**Elastic constant C13, shear modulus and volume per atom of crystals of space group P-3m1**

Here are 19 crystals of space group P-3m1 with their elastic constant C13, shear modulus and volume per atom. The values come from LDA calculations run in SIESTA.

```json
[
  {"crystal": "BaMg2Bi2", "C13 (GPa)": 24, "shear modulus (GPa)": 24.75, "volume per atom (Å³)": 32.57},
  {"crystal": "SrMg2Bi2", "C13 (GPa)": 23, "shear modulus (GPa)": 26.05, "volume per atom (Å³)": 30.40},
  {"crystal": "BaPb2P2", "C13 (GPa)": 25, "shear modulus (GPa)": 8.31, "volume per atom (Å³)": 28.90},
  {"crystal": "CaMg2Bi2", "C13 (GPa)": 23, "shear modulus (GPa)": 26.41, "volume per atom (Å³)": 28.63},
  {"crystal": "Mg2CdBi2", "C13 (GPa)": 33, "shear modulus (GPa)": 7.27, "volume per atom (Å³)": 27.65},
  {"crystal": "In2SeS", "C13 (GPa)": 17, "shear modulus (GPa)": 16.84, "volume per atom (Å³)": 27.05},
  {"crystal": "SiSn", "C13 (GPa)": 38, "shear modulus (GPa)": 21.58, "volume per atom (Å³)": 26.35},
  {"crystal": "Pb3SeS2", "C13 (GPa)": 49, "shear modulus (GPa)": 34.56, "volume per atom (Å³)": 26.32},
  {"crystal": "Ge2Bi2Se5", "C13 (GPa)": 36, "shear modulus (GPa)": 34.84, "volume per atom (Å³)": 25.11},
  {"crystal": "BaAg2S2", "C13 (GPa)": 55, "shear modulus (GPa)": 22.21, "volume per atom (Å³)": 22.18},
  {"crystal": "Ge3SeS2", "C13 (GPa)": 51, "shear modulus (GPa)": 53.62, "volume per atom (Å³)": 19.95},
  {"crystal": "Al3Co2", "C13 (GPa)": 80, "shear modulus (GPa)": 88.56, "volume per atom (Å³)": 12.97},
  {"crystal": "Cd2HgF6", "C13 (GPa)": 117, "shear modulus (GPa)": 33.24, "volume per atom (Å³)": 12.82},
  {"crystal": "Sc2InN3", "C13 (GPa)": 111, "shear modulus (GPa)": 133.47, "volume per atom (Å³)": 11.41},
  {"crystal": "ZrMoN2", "C13 (GPa)": 198, "shear modulus (GPa)": 197.56, "volume per atom (Å³)": 10.73},
  {"crystal": "HfMoN2", "C13 (GPa)": 199, "shear modulus (GPa)": 214.12, "volume per atom (Å³)": 10.49},
  {"crystal": "Sc2AlN3", "C13 (GPa)": 105, "shear modulus (GPa)": 171.05, "volume per atom (Å³)": 10.00},
  {"crystal": "TiMoN2", "C13 (GPa)": 203, "shear modulus (GPa)": 239.48, "volume per atom (Å³)": 9.46},
  {"crystal": "NbVN2", "C13 (GPa)": 201, "shear modulus (GPa)": 216.81, "volume per atom (Å³)": 9.42}
]
```

The shear modulus runs from 7.27 GPa for Mg2CdBi2 up to 239.48 GPa for TiMoN2. On the whole, volume per atom goes down as shear modulus goes up: where the shear modulus is higher, the volume per atom tends to be smaller. Compare BaMg2Bi2 and Mg2CdBi2: BaMg2Bi2 has a shear modulus of 24.75 GPa and Mg2CdBi2 one of 7.27 GPa, so BaMg2Bi2 has the higher shear modulus. Its volume per atom is larger, though: 32.57 Å³ for BaMg2Bi2, 27.65 Å³ for Mg2CdBi2. A further exception: SrMg2Bi2 has a higher shear modulus than In2SeS (26.05 GPa and 16.84 GPa), and still its volume per atom of 30.40 Å³ is larger than the 27.05 Å³ of In2SeS. The series TiMoN2 239.48 GPa, ZrMoN2 197.56 GPa, HfMoN2 214.12 GPa swaps one element for the next one down the group, but the shear modulus follows no steady trend.

Volumes from LDA tend to be a little smaller than measured ones, which makes the densities a little too high.